The change in volume per atom and density of states near the Fermi level tabulated here were calculated for 17 phosphorus-doped crystals. The calculations used PBE and were run in Quantum ESPRESSO.

```
crystal	crystal structure	defect	change in volume (%)	DOS within 0.4 eV of the Fermi level (states/eV per atom)
ZrHfC2	P4/mmm	P-doped, cell of 32 atoms	2.6	0.16
Si2GeC	P3m1	P-doped, cell of 32 atoms	4.3	0.18
Si6GeC	P3m1	P-doped, cell of 32 atoms	-0.8	0.13
ZrTiN2	P4/mmm	P-doped, cell of 32 atoms	3.7	0.44
NbSi2C3	R3	P-doped, cell of 24 atoms	4.1	0.32
Zr3O	R-3c	P-doped, cell of 32 atoms	2.8	0.67
HfNbC2	P-6m2	P-doped, cell of 36 atoms	2.5	0.36
TiC	P6_3/mmc	P-doped, cell of 32 atoms	3.2	0.19
Co9S8	Fm-3m	P-doped, cell of 34 atoms	0.0	0.45
HfC	I4/mmm	P-doped, −0.8% biaxial strain in the (001) plane, cell of 32 atoms	1.3	0.15
Nb2AlC	R-3m	P-doped, cell of 28 atoms	3.0	0.59
ZrC	rock salt	P-doped, cell of 32 atoms	2.5	0.18
Ti2C	R-3m	P-doped, cell of 36 atoms	2.2	0.67
Hf3TiC4	R-3m	P-doped, cell of 32 atoms	2.6	0.17
WC	WC type	P-doped, +0.5% biaxial strain in the (0001) plane, cell of 36 atoms	1.0	0.13
Hf3TiN4	I4/mmm	P-doped, cell of 32 atoms	3.4	0.38
Ba2HfTaO6	P4/mmm	P-doped, cell of 30 atoms	4.6	0.17
```

The change in volume per atom ranges from −0.8 % for P-doped Si6GeC up to 4.6 % for P-doped Ba2HfTaO6. In this table the density of states near the Fermi level and the change in volume per atom vary without any obvious connection to one another.